A table of density of states near the Fermi level, density, formation energy and mean nearest-neighbour distance for crystals of space group P-3m1

Here we have 9 crystals of space group P-3m1, and for each one the density of states near the Fermi level, density, formation energy and mean nearest-neighbour distance were calculated with r2SCAN, using GPAW.

| crystal | DOS within 0.2 eV of the Fermi level (states/eV per atom) | density (g/cm³) | formation energy (eV/atom) | mean nearest-neighbour distance (Å) |
|---|---|---|---|---|
| PdIr5 | 1.0 | 20.6 | 0.039 | 2.7026 |
| IrRu | 0.9 | 17.5 | −0.018 | 2.6404 |
| Fe3Co2Ni | 1.1 | 8.3 | −0.130 | 2.4552 |
| PdPtTe2 | 0.5 | 10.6 | −0.303 | 2.7989 |
| NaCu4S4 | 0.2 | 4.4 | −0.494 | 2.2961 |
| TiTaC | 0.8 | 9.9 | −0.689 | 2.1612 |
| Y2AsTe2S | 0.8 | 5.9 | −1.063 | 2.8822 |
| ZrHf2C3 | 0.1 | 10.5 | −1.115 | 2.3308 |
| Hf3CN2 | 0.2 | 13.3 | −1.689 | 2.2644 |

The density of states near the Fermi level and the formation energy go the same way on the whole, in that the higher the one, the higher the other, as a rule rather than without fail. The tendency does not hold for every pair. Y2AsTe2S has the higher density of states near the Fermi level (0.8 states/eV per atom against 0.2 states/eV per atom for NaCu4S4), yet its formation energy of −1.063 eV/atom is lower than that of NaCu4S4, at −0.494 eV/atom.

The mean formation energy is −1.164 eV/atom for the 3 crystals that contain carbon and −0.328 eV/atom for all the rest. PdIr5 comes out with the highest formation energy in the table, 0.039 eV/atom, while Hf3CN2 has the lowest, −1.689 eV/atom.